This table gives maximum gap near the Fermi level and distance to the site's neighbours for 10 point defects in crystals that contain gallium. They were computed in GPAW at the PBE level.

```
crystal    crystal structure                                           defect  max. gap near the Fermi level (eV)  mean distance to neighbours (Å)
ScAlGa2N4              P-42m                       Sn-doped, cell of 32 atoms                                1.98                           2.1176
GaF3                    R-3c                       Cd-doped, cell of 32 atoms                                4.01                           2.1448
AlGa2P3                 P3m1                                         12.5% Si                                1.32                           2.3100
Ga2CdSe4                 I-4  25% Si, −0.5% biaxial strain in the (001) plane                                1.26                           2.3437
Ga2Se3                    Cc                                         8.33% Si                                0.90                           2.3782
LiGaS2                   R3m                       Hg-doped, cell of 28 atoms                                0.43                           2.5884
GaTe                       –                Bi-doped, sheet, cell of 36 atoms                                1.29                           2.7138
Ga2CdTe4                 I-4                       Li-doped, cell of 35 atoms                                1.19                           2.7725
GaInTeSe                   –                                  11.1% Cd, sheet                                0.45                           2.7795
GaInCu2S4                I-4                       Pb-doped, cell of 32 atoms                                0.26                           2.7877
```

Across the table, the distance to the site's neighbours tends to be smaller in crystals whose maximum gap near the Fermi level is larger. Bi-doped GaTe and Ga2Se3 with 8.33% Si go against this tendency. The maximum gap near the Fermi level of Bi-doped GaTe is larger (1.29 eV against 0.90 eV), yet its distance to the site's neighbours is larger: 2.7138 Å against 2.3782 Å. Another case runs against the trend: Li-doped Ga2CdTe4 has a larger maximum gap near the Fermi level than Hg-doped LiGaS2 (1.19 eV and 0.43 eV), but the distance to the site's neighbours of Li-doped Ga2CdTe4 is larger, with 2.7725 Å against 2.5884 Å.